Calculated volume per atom, minimum direct gap and lattice parameter c for crystals of space group R3m that contain phosphorus

The table lists the volume per atom, minimum direct gap and lattice parameter c of 6 crystals of space group R3m that contain phosphorus, all calculated with TPSS in VASP.

| crystal | volume per atom (Å³) | minimum direct gap (eV) | c (Å) |
|---|---|---|---|
| AlPN2 | 10.46 | 1.58 | 13.3696 |
| B2PN | 8.86 | 1.40 | 14.4591 |
| AlBP2 | 16.14 | 1.63 | 17.8951 |
| GaAlP2 | 20.65 | 1.95 | 19.0013 |
| AlInP2 | 23.32 | 1.65 | 19.8365 |
| GaInP2 | 23.42 | 0.71 | 19.8867 |

The largest lattice parameter c belongs to GaInP2 (19.8867 Å) and the smallest to AlPN2 (13.3696 Å). The volume per atom and the lattice parameter c largely go together: a larger volume per atom usually comes with a larger lattice parameter c. AlPN2 and B2PN provide a counterexample. The volume per atom of AlPN2 is larger (10.46 Å³ against 8.86 Å³), but the lattice parameter c of AlPN2 is smaller (13.3696 Å against 14.4591 Å).